Calculated minimum direct gap, ionisation energy and electron affinity of films with (11-20) faces

The table below lists the minimum direct gap, ionisation energy and electron affinity of 10 films with (11-20) faces, calculated with PBE in GPAW 26.7.0. Before these calculations, the structures were relaxed with a different method, PBEsol.

```
crystal,crystal structure,film,minimum direct gap (eV),ionisation energy (eV),electron affinity (eV)
SrAlGeH(11-20),P3m1,4.2 Å,1.1,3.68,3.214
B2PN(11-20),P3m1,10.1 Å,0.8,4.54,4.102
In2SbN(11-20),R3m,3.9 Å,1.2,4.74,3.655
B2SbAs(11-20),R3m,3.5 Å,1.4,5.11,4.085
In2CS(11-20),R3m,3.8 Å,1.5,5.16,4.108
CdHgTeS(11-20),P3m1,6.6 Å,1.4,5.54,4.131
Al2GaAs2P(11-20),P3m1,4.0 Å,2.0,5.59,3.707
MgZnSe2(11-20),P3m1,4.1 Å,2.9,6.21,3.273
Mg4TeSeS2(11-20),P3m1,4.2 Å,3.3,6.29,3.045
Al2O3(11-20),R-3,7.2 Å,3.7,7.24,3.591
```

The minimum direct gap and the ionisation energy broadly rise together. Crystals with a larger minimum direct gap mostly also have a higher ionisation energy. Compare SrAlGeH(11-20) with B2PN(11-20). The minimum direct gap is 1.1 eV for SrAlGeH(11-20) and 0.8 eV for B2PN(11-20), so it is larger for SrAlGeH(11-20), yet the ionisation energy of SrAlGeH(11-20), 3.68 eV, is lower than the 4.54 eV of B2PN(11-20). B2PN(11-20) shows the smallest minimum direct gap (0.8 eV), and Al2O3(11-20) the largest (3.7 eV).